Table of mean nearest-neighbour distance and surface energy for films that contain yttrium

Listed below are 8 films that contain yttrium. Their mean nearest-neighbour distance and surface energy were calculated in SevenNet 0.13.0 with SevenNet-l3i5.

| crystal | crystal structure | film | mean nearest-neighbour distance (Å) | surface energy (J/m²) |
|---|---|---|---|---|
| YScInN3(11-20) | P3m1 | 5.0 Å | 2.156 | 1.9 |
| YGe(010) | Cmcm | 21.5 Å | 2.831 | 0.7 |
| NaYS2(11-20) | R-3m | 9.8 Å | 2.704 | 0.8 |
| YScN2(110) | P4/mmm | 21.3 Å | 2.317 | 0.8 |
| YMnSi(100) | P4/nmm | 7.8 Å | 2.422 | 1.6 |
| YZnAsO(100) | P4/nmm | 5.9 Å | 2.328 | 0.9 |
| YNi(010) | Pnma | 8.2 Å | 2.573 | 0.9 |
| YIn2N3(001) | Immm | 19.9 Å | 2.311 | 1.6 |

- Where mean nearest-neighbour distance is larger, surface energy is mostly lower.
- For YMnSi(100) the mean nearest-neighbour distance is larger than for YScN2(110) (2.422 Å, 2.317 Å), but the surface energy is higher (1.6 J/m², 0.8 J/m²).
- Mean nearest-neighbour distance ranges from 2.156 Å for YScInN3(11-20) to 2.831 Å for YGe(010).